For 17 crystals that contain iron, the maximum atomic spin moment and density were calculated with PBEsol using VASP, and the results are collected in the table below.

| crystal | max. spin moment of an atom (μB) | density (g/cm³) |
|---|---|---|
| FePt (I4_1/amd) | 2.8 | 15.495 |
| Fe3PdPt3 (R3) | 2.9 | 14.914 |
| FeCoNiPt (P2/m) | 2.9 | 12.764 |
| Fe12CoNiPt2 (I4/mmm) | 2.7 | 10.373 |
| FeCo2Ni3Pd2 (Pm) | 2.8 | 9.981 |
| Fe2WB4 (Immm) | 0.7 | 9.874 |
| FeCo6Sb (P4/mmm) | 2.4 | 9.645 |
| Fe3Ni8Rh (C2/m) | 2.9 | 9.355 |
| Fe3Co7 (Amm2) | 2.3 | 9.119 |
| MnFeMo4B4 (P4/m) | 1.8 | 8.687 |
| MnGaFeAs (P2_1) | 1.9 | 8.416 |
| GdScFe4 (F-43m) | 6.6 | 8.288 |
| CrFeAs2 (Pmc2_1) | 1.2 | 7.961 |
| ZrFePbBiO6 (Imm2) | 3.9 | 7.807 |
| Zn4Fe4CO (Pmmm) | 2.6 | 7.035 |
| La2ScFeO6 (Pm) | 3.4 | 5.278 |
| MgFeO2 (C2/m) | 3.5 | 4.922 |

The largest maximum atomic spin moment in the table belongs to GdScFe4 (6.6 μB). The smallest maximum atomic spin moment belongs to Fe2WB4 (0.7 μB). Within this set, knowing the maximum atomic spin moment of a crystal says little about its density.